Band gap, formation energy and elastic constant C44 for a set of crystals of three elements

Using rev-vdW-DF2 as implemented in VASP 6.6.1, the band gap, formation energy and elastic constant C44 of 14 crystals of three elements were calculated. The results are shown below.

| crystal | structure | band gap (eV) | formation energy (eV/atom) | C44 (GPa) |
|---|---|---|---|---|
| WMoO4 | P-6m2 | 0.43 | −2.074 | 10.48 |
| ZrHfS4 | P3m1 | 0.88 | −1.715 | 6.95 |
| La2GeBr2 | R-3m | 0.40 | −1.683 | 9.51 |
| Zr2SeS3 | P-3m1 | 0.45 | −1.622 | 10.94 |
| CsLiSe | P4/nmm | 2.34 | −1.259 | 10.96 |
| NiH2O2 | P-3m1 | 0.92 | −0.901 | 35.90 |
| CrMoSe4 | P-6m2 | 0.36 | −0.578 | 16.47 |
| AlSiSe | R-3m | 1.12 | −0.510 | 11.71 |
| WTeS | P6_3mc | 0.59 | −0.450 | 21.73 |
| BiSbS3 | R3m | 0.41 | −0.411 | 21.36 |
| BiSbSe3 | R3m | 0.00 | −0.331 | 25.49 |
| FeCoTe2 | P-4m2 | 0.00 | −0.046 | 17.19 |
| FeRu2Sn | Heusler | 0.00 | 0.027 | 109.13 |
| CoRu2Sn | Heusler | 0.00 | 0.167 | 91.35 |

Where the elastic constant C44 is higher, the formation energy is mostly higher as well. For NiH2O2 (elastic constant C44 35.90 GPa, formation energy −0.901 eV/atom) and FeCoTe2 (elastic constant C44 17.19 GPa, formation energy −0.046 eV/atom), the tendency fails: the higher elastic constant C44 belongs to NiH2O2, yet its formation energy is lower. Among these crystals, FeRu2Sn has the highest elastic constant C44, at 109.13 GPa, and ZrHfS4 the lowest, at 6.95 GPa.